### Table of band gap and formation energy for crystals that contain chlorine

The table below lists the band gap and formation energy of 14 crystals that contain chlorine. All values were calculated with optB88-vdW in SIESTA.

| crystal | band gap (eV) | formation energy (eV/atom) |
|---|---|---|
| RbNiCl3 (P6_3/mmc) | 0.9 | −1.5708 |
| NbS2Cl2 (C2/m) | 1.2 | −1.3800 |
| ZrPbCl6 (Pmma) | 0.0 | −1.5627 |
| Ni2SCl2O (Pmm2) | 0.0 | −0.8085 |
| ZrHfCl8 (P2) | 3.4 | −2.2141 |
| YTaBr7Cl (P1) | 1.3 | −1.7568 |
| FeCl2 (Pnn2) | 0.0 | −0.9883 |
| ZnCl2 (CdI2 type) | 4.2 | −1.3580 |
| Cs2AgAuBr3Cl3 (Fmm2) | 0.0 | −1.4561 |
| InAuNCl (R3m) | 0.0 | 0.0421 |
| KCdCl3 (cubic perovskite) | 1.8 | −1.6968 |
| Rb2ZnNiCl6 (P-3m1) | 1.2 | −1.7182 |
| KCaCl3 (cubic perovskite) | 4.8 | −2.5785 |
| CuBiCl4 (C2/m) | 0.4 | −1.0716 |

Looking down the table, one sees that the formation energy mostly runs opposite to the band gap: crystals with a larger band gap usually have a lower formation energy. ZnCl2 is an exception to this trend: its band gap is larger than that of Rb2ZnNiCl6 (4.2 eV against 1.2 eV), yet its formation energy is higher (−1.3580 eV/atom against −1.7182 eV/atom).